## Band gaps, calculated for crystals of three elements

Calculated values of band gaps are given for 14 crystals of three elements. The calculations used HSE06 in PySCF. Before the calculations, the structures were relaxed using LDA. The mean atomic mass column follows directly from each formula and was not calculated.

```
crystal           mean atomic mass (u)  band gap (eV)
AlB3P4 (P-43m)                    22.9          1.702
Al3BP4 (P-43m)                    27.0          1.915
Al3SbP2 (P3m1)                    44.1          0.752
CdZnS2 (P-4m2)                    60.5          2.369
Si2Ge3Sn (Imm2)                   65.5          0.819
K2IBr (C2/m)                      71.2          5.192
CuSbBr4 (P2/m)                    84.2          1.290
Cd3TeS2 (P3m1)                    88.2          0.569
GaIn3As4 (P-43m)                  89.2          0.495
In2SbN (P-4m2)                    91.4          0.000
In2SbAs (P-4m2)                  106.6          0.226
AgAuS (Cmcm)                     112.3          0.845
HgCdTe2 (P3m1)                   142.1          0.466
SnPbTe2 (R-3m)                   145.3          0.506
```

Where the mean atomic mass is higher, the band gap is mostly smaller. For SnPbTe2 and In2SbN the order is different: SnPbTe2 has the higher mean atomic mass (145.3 u versus 91.4 u), while its band gap (0.506 eV) is larger than that of In2SbN (0.000 eV).

K2IBr and AlB3P4 also run against the tendency. The mean atomic mass of K2IBr is higher (71.2 u versus 22.9 u), but its band gap is larger than that of AlB3P4 (5.192 eV versus 1.702 eV). Of all the entries, K2IBr has the largest band gap, at 5.192 eV. The smallest band gap, 0.000 eV, is found for In2SbN.